Comparing crystals of four elements by effective electron mass, volume per atom and band gap

For 7 crystals of four elements, the table gives the effective electron mass, volume per atom and band gap as calculated with RPBE. The calculations were run in VASP.

| crystal | electron mass (mₑ) | volume per atom (Å³) | band gap (eV) |
|---|---|---|---|
| Mg2CdHgSe4 (Pmm2) | 0.12 | 29.6 | 1.0 |
| VGaSi2O8 (I-4m2) | 2.69 | 9.9 | 1.2 |
| ZrHfPb2O6 (R3m) | 0.38 | 15.2 | 3.2 |
| LaYAl2O6 (P4/mmm) | 0.55 | 10.9 | 3.2 |
| BaSrZr2O6 (Pmm2) | 0.62 | 15.2 | 3.2 |
| Ba2TaAlO6 (Fm-3m) | 0.94 | 13.4 | 3.5 |
| BaSrHf2O6 (Cmmm) | 0.51 | 14.8 | 3.6 |

The two ends of the effective electron mass column are VGaSi2O8, whose value of 2.69 mₑ is the largest, and Mg2CdHgSe4, whose value of 0.12 mₑ is the smallest. As a general tendency, the effective electron mass and the volume per atom move in opposite directions: crystals whose effective electron mass is larger usually have a smaller volume per atom. BaSrHf2O6 and BaSrZr2O6 are one counterexample. The effective electron mass of BaSrZr2O6 (0.62 mₑ) is larger than that of BaSrHf2O6 (0.51 mₑ), but the volume per atom of BaSrZr2O6 (15.2 Å³) is larger than that of BaSrHf2O6 (14.8 Å³).

Measured band gaps are usually larger than those calculated with RPBE. RPBE usually gives volumes slightly larger than measured, and so densities slightly too low.